# Films that contain gallium: work function and mean nearest-neighbour distance

The table lists work function and mean nearest-neighbour distance for 9 films that contain gallium, all computed with PBEsol in GPAW.

```
crystal           crystal structure                     film  work function (eV)  mean nearest-neighbour distance (Å)
SrAl2GaAs(11-20)               P3m1                    6.4 Å               3.772                                 2.68
AlGa(010)                        Cm                    8.9 Å               3.991                                 2.76
V2Ga4In(100)                      –   9 Å, In at the surface               4.112                                 2.61
GaAu(001)                      Pnma                    6.3 Å               4.124                                 2.59
AlGa2Pt2(0001)                    –  10 Å, Al at the surface               4.155                                 2.57
TaGaAs(001)                      C2                   18.0 Å               4.206                                 2.59
Ti2Al3Ga3(100)                    –   8 Å, Al at the surface               4.440                                 2.67
ZnAlGa2Co4(110)                   –   8 Å, Zn at the surface               4.904                                 2.42
GaFe3(111)               Cu3Au type                    6.2 Å               4.974                                 2.50
```

A larger mean nearest-neighbour distance usually goes with a smaller work function. Compare Ti2Al3Ga3(100) and GaAu(001): the mean nearest-neighbour distance of Ti2Al3Ga3(100) is larger (2.67 Å against 2.59 Å), while its work function is larger (4.440 eV against 4.124 eV). AlGa(010) has the largest mean nearest-neighbour distance (2.76 Å), ZnAlGa2Co4(110) the smallest (2.42 Å).